# Results for crystals of three elements: Debye temperature and minimum optical phonon frequency

The table lists Debye temperature and minimum optical phonon frequency for 10 crystals of three elements. All values were calculated with PET-OMat-S in UPET.

```
crystal   structure  elastic Debye temperature (K)  min. optical phonon at Γ (cm⁻¹)
FeNi4Pd2       C2/m                          404.2                            107.2
Zn2Ni3O5       R-3m                          527.3                             81.4
Hf2SiGe      Pmc2_1                          337.8                             89.9
MnCoPd2        C2/m                          341.3                             94.3
Co2Sn3Pb       Fmm2                          264.3                             86.4
Ga4Sb3As      P-43m                          258.0                             54.5
Ti2SiN         R-3m                          429.1                            155.1
CoNiCu2        Cmmm                          391.8                            110.9
Mg4Se3S       P-43m                          264.2                             78.3
LaCd2Ge2      P-3m1                          187.8                             56.4
```

At 155.1 cm⁻¹, the minimum optical phonon frequency of Ti2SiN is the highest here. The minimum optical phonon frequency of Ga4Sb3As, 54.5 cm⁻¹, is the lowest. Where the Debye temperature is higher, the minimum optical phonon frequency is mostly higher as well. Zn2Ni3O5 and MnCoPd2 go against this. The Debye temperature of Zn2Ni3O5 is higher, 527.3 K against 341.3 K. Yet its minimum optical phonon frequency is lower, 81.4 cm⁻¹ against 94.3 cm⁻¹.